Results for crystals with the zinc-blende structure: lattice parameter a and band gap

Calculations with PBEsol in VASP 6.6.1 give the lattice parameter a and band gap listed below for 9 crystals with the zinc-blende structure. The mean atomic mass is given by the formula of each crystal and does not come from the calculations.

| crystal | a (Å) | band gap (eV) | mean atomic mass (u) |
|---|---|---|---|
| BeS | 4.84 | 2.91 | 20.5 |
| CdSe | 6.09 | 0.48 | 95.7 |
| CdS | 5.84 | 1.00 | 72.2 |
| InAs | 6.09 | 0.00 | 94.9 |
| KCl | 6.96 | 4.80 | 37.3 |
| TiGe | 5.76 | 0.15 | 60.2 |
| CdTe | 6.50 | 0.65 | 120.0 |
| AlN | 4.38 | 3.18 | 20.5 |
| IrBi | 6.05 | 0.00 | 200.6 |

Crystals with a higher mean atomic mass tend to have a smaller band gap. The tendency does not hold for every pair. For CdTe, the mean atomic mass is higher than for InAs (120.0 u and 94.9 u), but the band gap is larger (0.65 eV and 0.00 eV). For CdS 1.00 eV, CdSe 0.48 eV, CdTe 0.65 eV, where one element is replaced by the next one down its group, the band gap does not follow a single direction.